Calculated band gap and maximum atomic spin moment of crystals that contain rhenium

Using VASP 6.6.1 and optB86b-vdW, we calculated the band gap and maximum atomic spin moment of 6 crystals that contain rhenium, and the table that follows lists them for each crystal. All calculations start from structures that were relaxed with rVV10 in a previous step.

```
crystal,structure,band gap (eV),max. spin moment of an atom (μB)
Na2ReCl6,R-3,0.86,2.351
Li2ReCl6,R-3,0.83,2.331
Ag2ReCl6,R-3,0.59,2.294
Au2ReCl6,R-3,0.21,2.211
ReSnSe2S2,P-3m1,0.00,0.841
TiReMo2Te8,Pmm2,0.00,0.128
```

Crystals with a larger band gap tend to have a larger maximum atomic spin moment as well.